Calculations with PBE in VASP provided the minimum direct gaps of the 10 crystals of space group C2/c collected in the following table. The mean atomic mass follows from the formula of each compound and is included for reference, not as a calculated result. Computations of this nature leave open whether every one of these crystals can be produced, and a number of them remain theoretical.

\begin{tabular}{lrr}
\hline
crystal & mean atomic mass (u) & minimum direct gap (eV) \\
\hline
RbFeTe2 & 99.1 & 0.478 \\
LiAuS2 & 67.0 & 0.654 \\
InAuO3 & 72.0 & 1.316 \\
Mg3Ga2N4 & 29.8 & 1.390 \\
GaAuO3 & 62.9 & 1.593 \\
AlAuO3 & 54.4 & 1.710 \\
Na6Sn2S7 & 40.0 & 2.087 \\
ScAlGaN3 & 30.6 & 2.245 \\
Li2TaNbO6 & 38.4 & 3.937 \\
CaMgSi2O6 & 21.7 & 4.960 \\
\hline
\end{tabular}

Of all the entries, CaMgSi2O6 shows the largest minimum direct gap (4.960 eV), while RbFeTe2 shows the smallest minimum direct gap (0.478 eV). The mean atomic mass and the minimum direct gap vary largely in opposite directions: a higher mean atomic mass usually coincides with a smaller minimum direct gap. One deviation concerns Na6Sn2S7 and Mg3Ga2N4. The mean atomic mass is higher for Na6Sn2S7, at 40.0 u against 29.8 u, but the minimum direct gap of Na6Sn2S7, 2.087 eV, is larger than that of Mg3Ga2N4, 1.390 eV. Descending one group of the periodic table in a single element gives the series AlAuO3 1.710 eV, GaAuO3 1.593 eV, InAuO3 1.316 eV, along which the minimum direct gap decreases throughout. The 5 crystals that contain oxygen have a mean minimum direct gap of 2.703 eV, while the remaining crystals have a mean of 1.371 eV.